**Calculated minimum optical phonon frequency, shear modulus and maximum zone-centre phonon frequency without LO shift of crystals of two elements**

For 6 crystals of two elements, the minimum optical phonon frequency, shear modulus and maximum zone-centre phonon frequency without LO shift given here were calculated with r2SCAN+SOC, using the unnamed code.

| crystal | min. optical phonon at Γ (cm⁻¹) | shear modulus (GPa) | max. phonon at Γ, no LO shift (cm⁻¹) |
|---|---|---|---|
| NbZn2 (cubic Laves) | 106.7 | 97 | 329.4 |
| Al2Mo (P6/mmm) | −60.2 | 77 | 426.1 |
| ZrZn2 (cubic Laves) | 107.8 | 60 | 267.8 |
| CdS (wurtzite) | 42.4 | 17 | 295.4 |
| CdSe (wurtzite) | 33.9 | 15 | 184.0 |
| CdTe (wurtzite) | 28.2 | 14 | 141.8 |

Of all entries, the shear modulus is highest for NbZn2 and lowest for CdTe, the values being 97 GPa and 14 GPa respectively. Taken as a whole, the data suggest that a higher maximum zone-centre phonon frequency without LO shift is usually accompanied by a higher shear modulus. The tendency does not hold for Al2Mo and NbZn2. With a maximum zone-centre phonon frequency without LO shift of 426.1 cm⁻¹, Al2Mo exceeds NbZn2 (329.4 cm⁻¹) in this respect, but its shear modulus of 77 GPa is lower than that of NbZn2, which is 97 GPa. In the series CdS 17 GPa, CdSe 15 GPa, CdTe 14 GPa, in which one element is replaced by the next member of its group, the shear modulus decreases at every step. Negative entries in this table of phonon frequencies represent imaginary frequencies. Where such a value appears, the structure is not stable in the form considered.